## Densities of states at the Fermi level for a set of crystals that contain tantalum

The table below lists the densities of states at the Fermi level of 18 crystals that contain tantalum, as calculated with PBEsol in Quantum ESPRESSO 7.5. Unlike the other columns, the mean atomic mass is not calculated but obtained from the formula of each crystal.

| crystal | DOS at the Fermi level (states/eV per atom) | mean atomic mass (u) |
|---|---|---|
| TiTa (Cmmm) | 1.735 | 114.4 |
| TaMnAlNi (F-43m) | 0.788 | 80.4 |
| Li2TaOsSe6 (R3) | 0.725 | 85.9 |
| Ta4C3N (Fmm2) | 0.619 | 96.7 |
| Ta2CrC2 (R-3m) | 0.579 | 87.6 |
| TaCrC2 (R-3m) | 0.495 | 64.2 |
| Li2TaOsO6 (R3) | 0.468 | 48.1 |
| ZrTaPb2O6 (Fm-3m) | 0.432 | 78.3 |
| TaMoC2 (R-3m) | 0.431 | 75.2 |
| TaSnC2 (P-4m2) | 0.414 | 80.9 |
| TaW3 (Fm-3m) | 0.414 | 183.1 |
| TaWC2 (R-3m) | 0.367 | 97.2 |
| Ta2VC2 (R-3m) | 0.336 | 87.4 |
| TaSnPb2O6 (Fm-3m) | 0.313 | 81.0 |
| BaSrTa2O6 (P4/mmm) | 0.237 | 68.3 |
| TaNbN2 (P-6m2) | 0.187 | 75.5 |
| Ta2CuHgO6 (R32) | 0.158 | 72.2 |
| TaWCN (Cm) | 0.094 | 97.7 |

No consistent connection between the density of states at the Fermi level and the mean atomic mass can be discerned in these data. Consider the series TaCrC2 0.495 states/eV per atom, TaMoC2 0.431 states/eV per atom, TaWC2 0.367 states/eV per atom. Only one element is exchanged, moving down a group, and the density of states at the Fermi level decreases with every step.